Calculated Poisson's ratio, elastic constant C33 and Debye temperature for crystals that contain phosphorus

Here are 11 crystals that contain phosphorus with their Poisson's ratio, elastic constant C33 and Debye temperature. These values come from PBE calculations run in Quantum ESPRESSO.

| crystal | structure | Poisson's ratio | C33 (GPa) | elastic Debye temperature (K) |
|---|---|---|---|---|
| Cs2Rb2PCl | R-3m | 0.2737 | 9 | 111 |
| NaLaPI | P4/mmm | 0.2573 | 63 | 246 |
| SrGa2P2 | P6_3/mmc | 0.2014 | 118 | 376 |
| AlIn2AsP2 | P3m1 | 0.2709 | 123 | 316 |
| Al3P2N | I-4m2 | 0.2707 | 131 | 604 |
| GaP | wurtzite | 0.2307 | 174 | 424 |
| CuPbPF | P4/mmm | 0.2916 | 273 | 242 |
| CuSnPF | P4/mmm | 0.2748 | 290 | 324 |
| BP | wurtzite | 0.1230 | 450 | 1066 |
| B3PN2 | I-4m2 | 0.1396 | 556 | 1439 |
| B2PN | R3m | 0.1667 | 597 | 1211 |

- In this set, B2PN has the highest elastic constant C33, 597 GPa, and Cs2Rb2PCl the lowest, 9 GPa.
- On the whole, Debye temperature and elastic constant C33 rise together here. Where the Debye temperature is higher, the elastic constant C33 is usually higher as well.
- For SrGa2P2 and CuPbPF, the Debye temperature is 376 K and 242 K, and the elastic constant C33 is 118 GPa and 273 GPa. Here the crystal with the higher Debye temperature has the lower elastic constant C33, against the tendency.
- Among the 3 crystals that contain boron, the mean elastic constant C33 is 534 GPa. The remaining crystals give 148 GPa.

A word of caution: this kind of calculation says nothing about whether each crystal can actually be made, and some are known only on paper.